Calculations with MACE-MPA-0+D3(BJ) in MACE 0.3.16 were carried out for 11 sheets that contain selenium. The table gives the resulting layer spacing and interlayer binding energy.

```
crystal                             form  layer spacing (Å)  binding energy of the two layers (J/m²)
GaInSe2             parallel, Se over Se               9.22                                    0.160
Ga2TeSe             parallel, Te over Se               8.90                                    0.200
GaInTeSe         turned 180°, Se over Te               9.05                                    0.209
SnSe2               parallel, Se over Se               6.70                                    0.233
InSe       turned 180°, Se over a hollow               8.48                                    0.282
MoSe2            turned 180°, Se over Se               6.96                                    0.312
Bi2Te2Se            parallel, Te over Se              10.09                                    0.447
BiSbTe2Se           parallel, Te over Se               9.97                                    0.450
ScSbTeSe2  parallel, Te over a deeper Se               9.51                                    0.501
MoTeSe           turned 180°, Te over Mo               6.77                                    0.535
WTeSe      turned 180°, Se over a hollow               6.57                                    0.602
```

The highest interlayer binding energy in the table belongs to WTeSe, at 0.602 J/m². The lowest belongs to GaInSe2, at 0.160 J/m². Comparing the interlayer binding energy with the layer spacing across the table reveals no clear pattern.